### The volume per atom and maximum atomic spin moment of crystals that contain yttrium, as calculated

Below, the volume per atom and maximum atomic spin moment are listed for 7 crystals that contain yttrium. These values were obtained from calculations with PBE+U in VASP 6.6.1.

| crystal | volume per atom (Å³) | max. spin moment of an atom (μB) |
|---|---|---|
| Ba4Y2Mn7O15 (Cmmm) | 14.8 | 4.4 |
| GdY2MoB7 (Cmcm) | 12.1 | 6.9 |
| Y2MnBe2O7 (P-42_1m) | 11.1 | 3.0 |
| Y2Ni2O5 (Pbam) | 11.5 | 1.7 |
| KYCrO4 (Pbcm) | 13.4 | 2.1 |
| YCr3HgO8 (P6_3mc) | 12.7 | 2.6 |
| YFeGeO5 (P1) | 12.9 | 4.2 |

In this table, the volume per atom does not follow the maximum atomic spin moment in any clear way. The largest volume per atom in the table is found for Ba4Y2Mn7O15 (14.8 Å³), and the smallest for Y2MnBe2O7 (11.1 Å³).